Lattice parameter a and lattice parameter b of crystals of space group P1 that contain nitrogen

For 10 crystals of space group P1 that contain nitrogen I computed lattice parameter a and lattice parameter b at the PBE level in SIESTA. The table gives the values.

| crystal | a (Å) | b (Å) |
|---|---|---|
| AlIn5SbAs3PN | 6.9330 | 7.31 |
| AlIn5SbAs3N2 | 6.7108 | 7.13 |
| Mg3Si2Ge2SnN8 | 5.3617 | 5.51 |
| Mg4Hf2SiSnN8 | 5.3058 | 5.91 |
| Mg4Zr2SiSnN8 | 5.3031 | 5.94 |
| Zn4SiGe2SnN8 | 5.2795 | 5.58 |
| Mg4SiGe2SnN8 | 5.2711 | 5.62 |
| Mg3CdSi2Ge2N8 | 5.2172 | 5.50 |
| MgSi2Ge2Sn3N8 | 5.1977 | 5.59 |
| Mg3ZnSi2Ge2N8 | 5.1456 | 5.44 |

I find the largest lattice parameter a for AlIn5SbAs3PN (6.9330 Å) and the smallest for Mg3ZnSi2Ge2N8 (5.1456 Å). In most cases I see a larger lattice parameter b go along with a larger lattice parameter a. An exception is Mg3Si2Ge2SnN8: its lattice parameter a (5.3617 Å) is larger than that of Mg4SiGe2SnN8 (5.2711 Å), yet its lattice parameter b (5.51 Å) is smaller than that of Mg4SiGe2SnN8 (5.62 Å). Among the entries, 7 crystals contain magnesium. Their mean lattice parameter a comes to 5.2575 Å, while the remaining crystals give 6.3078 Å.